Table of density and volume per atom for crystals that contain niobium

This table holds calculated density and volume per atom for 9 crystals that contain niobium. The calculations used PBEsol and were run in Quantum ESPRESSO. I did not calculate the mean atomic mass. It comes directly from the chemical formula.

| crystal | structure | mean atomic mass (u) | density (g/cm³) | volume per atom (Å³) |
|---|---|---|---|---|
| ZrNb | P2_1/m | 92.06 | 7.778 | 19.66 |
| Ti3Nb3Si4 | Amm2 | 53.47 | 5.851 | 15.17 |
| Nb3IrSi4 | Pm | 72.91 | 8.208 | 14.75 |
| Ba2SrCaNb4O12 | I4/mmm | 48.30 | 6.084 | 13.18 |
| ZrNb3C4 | Pm-3m | 52.25 | 7.632 | 11.37 |
| LiNb2O4 | spinel | 36.68 | 5.552 | 10.97 |
| Hf2TaNbN4 | Pmm2 | 85.86 | 13.114 | 10.87 |
| TiNb3N4 | Pm-3m | 47.83 | 7.764 | 10.23 |
| Ti2NbVCr2N6 | P-3m1 | 35.63 | 6.506 | 9.10 |

The mean atomic mass and the volume per atom tend to move together in this set: crystals with a higher mean atomic mass usually have a larger volume per atom. Against this trend, Hf2TaNbN4 has a volume per atom of 10.87 Å³, which is smaller than the 13.18 Å³ of Ba2SrCaNb4O12, although its mean atomic mass of 85.86 u is higher than the 48.30 u of Ba2SrCaNb4O12.

The largest volume per atom in the table belongs to ZrNb (19.66 Å³), the smallest to Ti2NbVCr2N6 (9.10 Å³). I split the table into the 3 crystals that contain nitrogen and the others. The mean volume per atom is 10.07 Å³ in the first group and 14.18 Å³ in the second.